## Calculated maximum zone-centre phonon frequency without LO shift and mean nearest-neighbour distance of crystals of four elements

Listed are 8 crystals of four elements with their maximum zone-centre phonon frequency without LO shift and mean nearest-neighbour distance, all computed at the PBEsol level in VASP.

```
crystal     structure  max. phonon at Γ, no LO shift (cm⁻¹)  mean nearest-neighbour distance (Å)
Ag2TeH2O           Pm                                3552.7                               1.6221
Rb2MgC2O6        R-3m                                1417.6                               1.6473
Na2LiAlH6       Fm-3m                                1647.4                               1.9287
Zr2TaC2N        P-3m1                                 643.4                               2.2663
ZrHf2TiSe8      I-42m                                 281.8                               2.5521
ZnPb3Se2S2       P3m1                                 269.2                               2.6399
SrMg2InGe        I4mm                                 254.8                               2.8693
CsKIBr           P4mm                                  94.4                               3.4150
```

The mean nearest-neighbour distance is largest for CsKIBr and smallest for Ag2TeH2O, at 3.4150 Å and 1.6221 Å. Mean nearest-neighbour distance and maximum zone-centre phonon frequency without LO shift tend to run opposite ways: a larger mean nearest-neighbour distance mostly means a lower maximum zone-centre phonon frequency without LO shift. Against this, Na2LiAlH6 has a larger mean nearest-neighbour distance than Rb2MgC2O6 (1.9287 Å against 1.6473 Å) but a higher maximum zone-centre phonon frequency without LO shift (1647.4 cm⁻¹ against 1417.6 cm⁻¹). Ag2TeH2O and Rb2MgC2O6 are close in mean nearest-neighbour distance, at 1.6221 Å and 1.6473 Å, yet far apart in maximum zone-centre phonon frequency without LO shift, at 3552.7 cm⁻¹ and 1417.6 cm⁻¹.